Calculated longitudinal speed of sound and formation energy for crystals that contain silicon

The data cover 9 crystals that contain silicon. For each one the table gives the longitudinal speed of sound and formation energy. We calculated them with PBE, using GPAW.

| crystal | structure | longitudinal speed of sound (km/s) | formation energy (eV/atom) |
|---|---|---|---|
| SiC | Imm2 | 11.118 | 0.36 |
| SiSe2 | I-42d | 3.215 | -0.42 |
| SiGe | P3m1 | 6.250 | 0.03 |
| SiGe | Pm | 6.237 | 0.02 |
| SiGe | Pmma | 6.250 | 0.02 |
| ZrPtSi | half-Heusler | 5.127 | -1.02 |
| Ca6SiCO2 | Fm-3m | 7.053 | -1.04 |
| TiSiO4 | Cmmm | 10.193 | -2.71 |
| SiTeS | I2_12_12_1 | 3.215 | -0.31 |

In this table, the formation energy says little about the longitudinal speed of sound.